## Results for crystals that contain bismuth: mean nearest-neighbour distance and elastic constant C33

The table lists mean nearest-neighbour distance and elastic constant C33 for 10 crystals that contain bismuth, calculated with SevenNet-l3i5 in SevenNet. The calculations do not produce the mean atomic mass. The formula determines it.

| crystal | structure | mean atomic mass (u) | mean nearest-neighbour distance (Å) | C33 (GPa) |
|---|---|---|---|---|
| ScAlBi2O6 | R3 | 58.6 | 2.034 | 157 |
| GaBiO3 | P6_3/mmc | 65.3 | 2.038 | 194 |
| ScTi2BiO6 | R3 | 44.6 | 2.045 | 159 |
| AgBiO2 | R-3m | 87.2 | 2.170 | 168 |
| SnPbBi2O6 | R-3 | 84.0 | 2.202 | 97 |
| BiAsS4 | I4_1/a | 68.7 | 2.343 | 61 |
| LiBiO2 | R-3m | 62.0 | 2.390 | 101 |
| In4BiAsP2 | R3m | 100.6 | 2.651 | 89 |
| GaCdBiTe | R3m | 129.7 | 2.782 | 58 |
| Tl3BiSe3 | R3m | 151.3 | 2.908 | 12 |

The elastic constant C33 ranges from 12 GPa for Tl3BiSe3 to 194 GPa for GaBiO3. Across the table, mean nearest-neighbour distances and elastic constants C33 mostly move in opposite directions. Compare AgBiO2 with ScAlBi2O6: the mean nearest-neighbour distance of AgBiO2 is larger at 2.170 Å (against 2.034 Å), but its elastic constant C33 of 168 GPa is higher than the 157 GPa of ScAlBi2O6. Crystals that contain oxygen (6 in the table) average 146 GPa in elastic constant C33, against 55 GPa for the others.